# Computed formation energy and volume per atom for a set of crystals that contain phosphorus

The following table gives calculated values for the formation energy and volume per atom of 10 crystals that contain phosphorus. The calculations were carried out in VASP with PBE. The mean atomic mass given in the table is not a result of the calculations. It follows directly from the chemical formula.

```
crystal      structure  mean atomic mass (u)  formation energy (eV/atom)  volume per atom (Å³)
AlIn5P6           P31m                 65.58                      -0.292                  25.4
Cr2NiP             I-4                 48.41                      -0.378                  11.3
Mg2Mn2AsP         Pnma                 44.06                      -0.406                  15.4
Ba2Fe4SbP3        Amm2                 71.27                      -0.658                  19.4
Li6AsP           P-6m2                 18.44                      -0.719                  15.3
ErCo2P            Pnma                 79.02                      -0.736                  14.0
Hf5Ni9Si4P3        P-6                 77.43                      -0.842                  13.5
La2CdP2Te        P-6m2                 96.63                      -1.022                  34.8
YRu2P2          I4/mmm                 70.60                      -1.040                  15.7
TaV2PO10            Pm                 33.84                      -2.230                  13.5
```

Of the crystals in the table, AlIn5P6 has the highest formation energy, -0.292 eV/atom, and TaV2PO10 has the lowest, -2.230 eV/atom. We find no clear connection between formation energy and mean atomic mass among these crystals.